### Crystals of space group P-3m1, with calculated effective hole mass, volume per atom and effective electron mass

The data cover 8 crystals of space group P-3m1. Their effective hole mass, volume per atom and effective electron mass were computed in CP2K at the PBE+D3(BJ) level.

| crystal | hole mass (mₑ) | volume per atom (Å³) | electron mass (mₑ) |
|---|---|---|---|
| As2O3 | 0.946 | 11.71 | 0.290 |
| Sb2O3 | 0.888 | 14.50 | 0.220 |
| Bi2O3 | 1.125 | 15.80 | 0.247 |
| Ca6SeSO4 | 0.576 | 16.92 | 0.462 |
| Ca2PF | 0.448 | 22.11 | 0.225 |
| BaAg2S2 | 0.336 | 23.76 | 0.154 |
| BaNa2S2 | 0.895 | 26.88 | 0.283 |
| CaMg2Bi2 | 0.102 | 29.61 | 0.042 |

Crystals with a larger volume per atom mostly have a smaller effective hole mass. This is a tendency, and exceptions occur. BaNa2S2 and Ca6SeSO4 form an exception. The volume per atom of BaNa2S2 is 26.88 Å³, against 16.92 Å³ for Ca6SeSO4. The effective hole mass of BaNa2S2 is 0.895 mₑ, which is larger than the 0.576 mₑ of Ca6SeSO4. Among the crystals, 4 contain oxygen. Their mean volume per atom is 14.73 Å³, against 25.59 Å³ for the rest.